**Computed work function and mean nearest-neighbour distance of selected films with (111) faces**

This file covers 13 films with (111) faces. Their work function and mean nearest-neighbour distance are results of calculations with PBE in VASP, not measured values.

```
crystal       crystal structure                     film  work function (eV)  mean nearest-neighbour distance (Å)
K(111)                        –   12 Å, K at the surface               2.194                                4.443
Sr6CaLa(111)                  –  14 Å, La at the surface               2.752                                4.005
SnSb2(111)                    –   8 Å, Sb at the surface               4.488                                3.343
AuSnBi(111)                   –   8 Å, Sn at the surface               3.997                                3.027
CdAu3(111)           Cu3Au type                    9.7 Å               4.831                                2.953
Cd2AgAu(111)                  –   7 Å, Cd at the surface               4.150                                2.927
LuGa3(111)                    –  10 Å, Ga at the surface               4.048                                2.910
LiPd3(111)           Cu3Au type                    9.0 Å               4.671                                2.715
Cu2Au3(111)                   –  12 Å, Cu at the surface               4.391                                2.708
NbRu3(111)           Cu3Au type                   11.2 Å               4.643                                2.667
Fe3Ni(111)           Cu3Au type                    8.3 Å               4.792                                2.518
Ni3Si(111)           Cu3Au type                   10.1 Å               4.962                                2.457
Co(111)                   Fd-3m                    9.4 Å               4.970                                2.380
```

Across the table, the mean nearest-neighbour distance mostly falls as the work function rises, though not in every case. The tendency does not hold for CdAu3(111) and Cu2Au3(111). Although the work function of CdAu3(111) is larger (4.831 eV compared with 4.391 eV), its mean nearest-neighbour distance, 2.953 Å, is larger than that of Cu2Au3(111), 2.708 Å. K(111) shows the largest mean nearest-neighbour distance in the set, 4.443 Å, while Co(111) shows the smallest, 2.380 Å.